# Calculated mean nearest-neighbour distance and minimum direct gap for single layers

Using SIESTA at the PW91 level, we computed the mean nearest-neighbour distance and minimum direct gap of 6 single layers. The table collects these results.

```
crystal    mean nearest-neighbour distance (Å)  minimum direct gap (eV)
SbAsTeSe2                                2.831                    0.931
PtO2                                     2.054                    2.109
PtTe2                                    2.736                    1.103
SbAsTe2Se                                2.912                    0.697
PtSe2                                    2.555                    1.525
PtS2                                     2.416                    1.887
```

If you rank the crystals by minimum direct gap and then by mean nearest-neighbour distance, the second list is the first read backwards. The minimum direct gap is largest for PtO2, at 2.109 eV, and smallest for SbAsTe2Se, at 0.697 eV.